## Minimum direct gaps of crystals of space group R3

This table holds calculated minimum direct gaps for 10 crystals of space group R3. The method was WC, run in GPAW. The geometries come from an earlier relaxation with PBEsol. One column is different: the mean atomic mass is taken from the formula, not from the calculations. Whether each crystal can be made is not shown by these calculations. Some exist only on paper.

```
crystal    mean atomic mass (u)  minimum direct gap (eV)
KLiBi2O6                   56.0                     0.35
InCo3O6                    38.8                     0.54
AlGa5As6                   68.8                     0.58
Ti2GaCuO6                  32.5                     1.03
AlGa5P6                    46.8                     1.44
SiGeSn2O6                  43.4                     3.05
Li2TaNbO6                  38.4                     3.33
Al3InO6                    29.2                     3.73
Li7TaO6                    23.3                     4.67
Mg2SiGeO6                  24.5                     4.80
```

On the whole, a crystal with a higher mean atomic mass has a smaller minimum direct gap. This is a tendency, not a law. AlGa5P6 and InCo3O6 break the pattern. With 46.8 u against 38.8 u, AlGa5P6 has the higher mean atomic mass. Its minimum direct gap of 1.44 eV is larger than the 0.54 eV of InCo3O6. Split the table in two. The 3 crystals that contain gallium have a mean minimum direct gap of 1.02 eV. The others have a mean of 2.92 eV. Of all the crystals here, Mg2SiGeO6 has the largest minimum direct gap: 4.80 eV. At the other end sits KLiBi2O6, with 0.35 eV.